## Maximum atomic spin moment and minimum optical phonon frequency across crystals of two elements

For 7 crystals of two elements, the maximum atomic spin moment and minimum optical phonon frequency were calculated with PBEsol using VASP, and the results are collected below.

| crystal | structure | max. spin moment of an atom (μB) | min. optical phonon at Γ (cm⁻¹) |
|---|---|---|---|
| VC | WC type | 0.475 | 515.22 |
| Ni2Pd | I4/mmm | 0.720 | 153.27 |
| Ni2Pt | P-3m1 | 0.737 | 96.04 |
| Co2Sb | P4/nmm | 0.951 | 101.07 |
| FePb2 | rutile | 1.285 | 21.55 |
| FeNi5 | Pmmm | 2.641 | 109.80 |
| EuPb3 | Cu3Au type | 6.545 | 45.23 |

The minimum optical phonon frequency mostly falls as the maximum atomic spin moment rises. FeNi5 does not fit this tendency. Its maximum atomic spin moment is larger than that of Ni2Pt (2.641 μB against 0.737 μB), yet its minimum optical phonon frequency is higher (109.80 cm⁻¹ against 96.04 cm⁻¹). Of all the crystals listed, VC comes out with the highest minimum optical phonon frequency (515.22 cm⁻¹), while FePb2 has the lowest (21.55 cm⁻¹).